The 8 crystals that contain gallium in the table are listed with their volume per atom, band gap and density. These were obtained from calculations with PBEsol in VASP 6.6.1. Mean atomic masses are obtained from the formulas, independently of any calculation.

| crystal | structure | volume per atom (Å³) | mean atomic mass (u) | band gap (eV) | density (g/cm³) |
|---|---|---|---|---|---|
| AlGa3Sb4 | Amm2 | 28.7 | 90 | 0.17 | 5.23 |
| Ga8Sb3As5 | R3m | 24.9 | 81 | 0.00 | 5.42 |
| Ga2InAs3 | Cmc2_1 | 24.4 | 80 | 0.16 | 5.44 |
| AlGa3P4 | Pmm2 | 20.2 | 45 | 1.47 | 3.71 |
| GaAs | CsCl type | 18.1 | 72 | 0.00 | 6.63 |
| Ga3InC | Pm-3m | 16.8 | 67 | 0.00 | 6.65 |
| Ga2PN | R3m | 15.7 | 46 | 0.00 | 4.86 |
| Al7GaN8 | P3m1 | 10.6 | 23 | 3.78 | 3.64 |

Mean band gap: 1.81 eV for the 3 crystals that contain aluminium, 0.03 eV for the rest. The density tends to fall as the band gap rises. Compare Ga2InAs3 with Ga2PN: the band gap is 0.16 eV and 0.00 eV, so Ga2InAs3 has the larger band gap. The density of Ga2InAs3 (5.44 g/cm³) is nevertheless higher than that of Ga2PN (4.86 g/cm³).